### Films with (0001) faces: work function, surface energy and mean nearest-neighbour distance

Calculations with PBE in VASP give the work function, surface energy and mean nearest-neighbour distance of the 10 films with (0001) faces shown in the table.

| crystal | crystal structure | film | work function (eV) | surface energy (J/m²) | mean nearest-neighbour distance (Å) |
|---|---|---|---|---|---|
| Mg3Au(0001) | P6_3/mmc | 17.0 Å | 3.3 | 0.871 | 2.77 |
| LiZn3(0001) | P6_3/mmc | 6.6 Å | 4.2 | 0.771 | 2.74 |
| Pt2Rh(0001) | CdI2 type | 13.6 Å | 5.6 | 1.352 | 2.74 |
| Re(0001) | P6_3/mmc | 11.2 Å | 5.1 | 2.697 | 2.68 |
| Zn(0001) | hcp | 14.8 Å | 4.1 | 0.348 | 2.66 |
| Ru(0001) | hcp | 8.6 Å | 5.0 | 2.677 | 2.60 |
| Rh3W(0001) | P6_3/mmc | 8.8 Å | 5.2 | 2.410 | 2.60 |
| TaSi2(0001) | P6_422 | 8.8 Å | 4.2 | 2.345 | 2.59 |
| AlCu4(0001) | R-3m | 10.4 Å | 4.8 | 1.311 | 2.56 |
| Cu(0001) | P6_3/mmc | 14.7 Å | 4.8 | 1.278 | 2.56 |

No clear trend connects the surface energy with the mean nearest-neighbour distance for these crystals.